The table below gives the electron affinity, ionisation energy and band gap of 9 single layers, calculated with LDA in CP2K. The structures were not relaxed in these calculations but had been relaxed with PBE before.

| crystal | electron affinity (eV) | ionisation energy (eV) | band gap (eV) |
|---|---|---|---|
| AlCl3 | 2.8 | 8.106 | 5.3 |
| MgCdCl4 | 4.4 | 8.296 | 3.9 |
| MgZnCd2Cl8 | 4.3 | 8.203 | 3.9 |
| ZnCdCl4 | 4.3 | 8.104 | 3.8 |
| GaCl3 | 4.5 | 8.113 | 3.6 |
| InCl3 | 4.8 | 8.351 | 3.5 |
| MgSnP2S6 | 4.2 | 6.003 | 1.8 |
| BiSb3Te4Se2 | 4.8 | 5.380 | 0.6 |
| Sc4Te5Se | 5.2 | 5.547 | 0.4 |

Crystals with a larger band gap tend, on the whole, to have a smaller electron affinity. This does not hold for MgCdCl4 and MgSnP2S6. The band gap of MgCdCl4 is larger, at 3.9 eV against 1.8 eV, but its electron affinity is larger, at 4.4 eV against 4.2 eV. Of the crystals in the table, 6 contain chlorine. Their mean band gap is 4.0 eV, while that of the others is 0.9 eV.